Below, the table shows the band gaps of 14 crystals of two elements, as we calculate them with G0W0@PBE in VASP 6.6.1. The crystal structures come from an earlier relaxation with r2SCAN+rVV10. The column for mean atomic mass needs no calculation, since the formula alone determines it.

| crystal | band gap (eV) | mean atomic mass (u) |
|---|---|---|
| HC (P-3m1) | 5.6 | 6.51 |
| BN (P6_3/mmc) | 5.1 | 12.41 |
| BN (R3m) | 5.7 | 12.41 |
| BN (P-6m2) | 6.0 | 12.41 |
| BAs (zinc blende) | 1.8 | 42.87 |
| GeS (Pnma) | 1.5 | 52.34 |
| WCl6 (Im-3m) | 3.9 | 56.65 |
| Se2C (Pa-3) | 4.3 | 56.65 |
| PtO2 (CdI2 type) | 2.5 | 75.69 |
| PbO (P4/nmm) | 1.8 | 111.60 |
| PbSe (Cmcm) | 1.1 | 143.09 |
| TlI (Cmcm) | 3.0 | 165.64 |
| TlI (zinc blende) | 4.0 | 165.64 |
| PbTe (Cmcm) | 0.8 | 167.40 |

The band gap ranges from 0.8 eV for PbTe up to 6.0 eV for BN (P-6m2). Crystals with a larger band gap tend to have a lower mean atomic mass. TlI (zinc blende) does not follow this trend. Its band gap is larger than that of GeS (4.0 eV against 1.5 eV), but its mean atomic mass is higher (165.64 u against 52.34 u). Averaged over the 3 crystals that contain nitrogen, the band gap is 5.6 eV. For the remaining crystals, the mean is 2.8 eV.